**Calculated longitudinal speed of sound and transverse speed of sound for crystals of four elements**

Below are longitudinal speed of sound and transverse speed of sound for 18 crystals of four elements. They come from calculations with PET-OMat-S, carried out in UPET. The mean atomic mass column comes from the formulas, not from the calculations.

```
crystal             longitudinal speed of sound (km/s)  mean atomic mass (u)  transverse speed of sound (km/s)
Cs2AlAgBr6 (Fm-3m)                                2.58                  88.0                               1.1
CdSnTeSe (P3m1)                                   2.72                 109.4                               1.3
ZrZnCu2Se4 (Aem2)                                 3.63                  74.9                               1.5
Ta3Co3RuGe (R3)                                   4.38                 111.7                               1.7
Cd5TeSe2S2 (I-4m2)                                3.59                  91.2                               1.8
InTlCu2Se4 (I-4)                                  3.51                  95.3                               1.8
Fe8Co4NiPd3 (Pmm2)                                4.06                  66.3                               1.9
BeCu2SnSe4 (Aem2)                                 4.03                  71.3                               2.0
Hf2NiPtSi4 (Pm)                                   4.72                  90.4                               2.3
ScAlAsP (Pmn2_1)                                  5.44                  44.5                               2.7
AlGa2SbP2 (P3m1)                                  5.18                  58.4                               3.0
CoNi2RhRu (Cm)                                    5.67                  76.1                               3.1
AlInCo4B4 (Cmmm)                                  6.32                  42.1                               3.2
ZrWMoC2 (R3m)                                     6.02                  79.0                               3.3
Sc6TlSnB2 (Fm-3m)                                 5.76                  61.4                               3.5
AlGa2AsN2 (Imm2)                                  6.27                  44.9                               3.6
ZrTi3Si2Ge2 (Pm)                                  6.44                  54.5                               3.6
ZrHfTi2N4 (Cmmm)                                  7.44                  52.7                               4.1
```

There is a tendency for transverse speed of sound and longitudinal speed of sound to go up together, with some exceptions. The tendency does not hold for InTlCu2Se4 and ZrZnCu2Se4. Although InTlCu2Se4 has the higher transverse speed of sound, 1.8 km/s compared with 1.5 km/s, its longitudinal speed of sound of 3.51 km/s is lower than the 3.63 km/s of ZrZnCu2Se4.

The transverse speed of sound is highest for ZrHfTi2N4, with 4.1 km/s, and lowest for Cs2AlAgBr6, with 1.1 km/s. Among the 5 crystals that contain selenium, the mean transverse speed of sound is 1.7 km/s, compared with 2.9 km/s for the remaining ones.